Crystals of space group R3m: mean nearest-neighbour distance and density

The table below lists the mean nearest-neighbour distance and density of 10 crystals of space group R3m, calculated with r2SCAN+SOC in the unnamed plane-wave code. Note on the columns: the mean atomic mass is obtained from the formula, not from the calculations. Calculations of this kind do not show whether all of these crystals can be made. Some of them exist only on paper.

| crystal | mean nearest-neighbour distance (Å) | mean atomic mass (u) | density (g/cm³) |
|---|---|---|---|
| BaZn2Ni | 2.6385 | 81.7 | 6.034 |
| ZrTiCN | 2.2123 | 41.3 | 6.115 |
| BaNiIr2 | 2.6185 | 145.1 | 10.678 |
| In2SbN | 2.3486 | 91.4 | 6.291 |
| GaInSbAs | 2.5539 | 95.3 | 5.520 |
| GaInBiAs | 2.5816 | 117.1 | 6.422 |
| Ga4SbAsP2 | 2.4108 | 67.2 | 4.870 |
| MgZnIN | 2.3930 | 57.6 | 5.589 |
| BaNiCu2 | 2.5574 | 80.8 | 6.544 |
| HgZnTe2 | 2.6980 | 130.3 | 6.813 |

Crystals with a larger mean nearest-neighbour distance tend to have a higher mean atomic mass as well. Compare BaZn2Ni and GaInSbAs: the mean nearest-neighbour distance is 2.6385 Å for BaZn2Ni and 2.5539 Å for GaInSbAs, so BaZn2Ni has the larger mean nearest-neighbour distance. Its mean atomic mass, however, is lower: 81.7 u against 95.3 u.